Results for crystals of space group I-4m2 that contain phosphorus: band gaps

Below are the calculated band gaps of 6 crystals of space group I-4m2 that contain phosphorus. The calculations used HSE06 as implemented in the unnamed plane-wave code. The geometries of the crystals come from an earlier relaxation with PBEsol. The mean atomic mass in the table comes from the formula of each crystal rather than from the calculations.

| crystal | band gap (eV) | mean atomic mass (u) |
|---|---|---|
| AlGa2P3 | 2.260 | 43 |
| AlGa4As3P2 | 2.072 | 59 |
| Ga3Sb2P | 0.836 | 81 |
| In5As2P3 | 1.005 | 82 |
| In5Sb2P3 | 0.545 | 91 |
| In5Bi2P3 | 0.000 | 108 |

The band gap ranges from 0.000 eV for In5Bi2P3 to 2.260 eV for AlGa2P3. Crystals with a higher mean atomic mass tend to have a smaller band gap, though not in every case. The comparison of In5As2P3 with Ga3Sb2P runs against the tendency: the mean atomic mass of In5As2P3 is higher (82 u against 81 u), whereas its band gap is larger (1.005 eV against 0.836 eV). Averaged over the 3 crystals that contain indium, the band gap is 0.517 eV, while the remaining crystals average 1.723 eV. The band gap falls steadily along In5As2P3 1.005 eV, In5Sb2P3 0.545 eV, In5Bi2P3 0.000 eV, a series in which one element moves down its group of the periodic table.